## Calculated volume per atom, formation energy and band gap for crystals that contain scandium

For this comparison I took 14 crystals that contain scandium and calculated their volume per atom, formation energy and band gap with LDA, using VASP 6.6.1. No calculation lies behind the mean atomic mass. The formula fixes it.

| crystal | volume per atom (Å³) | formation energy (eV/atom) | band gap (eV) | mean atomic mass (u) |
|---|---|---|---|---|
| YScGa10Pt2 (Pmmm) | 17.1 | -0.586 | 0.00 | 87.23 |
| ScInO3 (P3m1) | 11.3 | -2.830 | 2.32 | 41.55 |
| ScAlN2 (P-6m2) | 11.4 | -1.752 | 1.58 | 24.99 |
| Sc5InN6 (P-3m1) | 11.1 | -1.921 | 0.18 | 35.30 |
| Ba2ScTaO6 (P4/mmm) | 13.6 | -3.541 | 0.93 | 59.66 |
| Lu2ScGaS6 (P-6m2) | 21.7 | -1.632 | 0.61 | 65.70 |
| Sc2SeO2 (I4/mmm) | 14.0 | -3.197 | 1.12 | 40.18 |
| ScNbPb2O6 (Amm2) | 13.3 | -2.654 | 2.47 | 64.83 |
| LaLuSc2O6 (P-3m1) | 13.5 | -3.842 | 2.98 | 49.98 |
| Sc3InN4 (Pmmm) | 11.3 | -1.709 | 0.53 | 38.21 |
| Sc2CdS4 (P1) | 24.4 | -1.377 | 2.08 | 47.22 |
| ScInCu2O4 (C2/m) | 12.8 | -2.014 | 1.27 | 43.86 |
| YSc5N6 (P-3m1) | 11.4 | -2.254 | 0.00 | 33.14 |
| ScInCu2O4 (P2/m) | 12.8 | -2.013 | 1.54 | 43.86 |

Of all the crystals in the table, Sc2CdS4 has the largest volume per atom, 24.4 Å³. The smallest volume per atom, 11.1 Å³, belongs to Sc5InN6. Crystals with a larger volume per atom mostly turn out to have a higher mean atomic mass as well. Sc2SeO2 and ScNbPb2O6 break the pattern. With 14.0 Å³, Sc2SeO2 has the larger volume per atom (against 13.3 Å³ for ScNbPb2O6), while its mean atomic mass of 40.18 u is lower than the 64.83 u of ScNbPb2O6. The 4 crystals that contain nitrogen average 11.3 Å³ in volume per atom. The remaining ones average 15.4 Å³.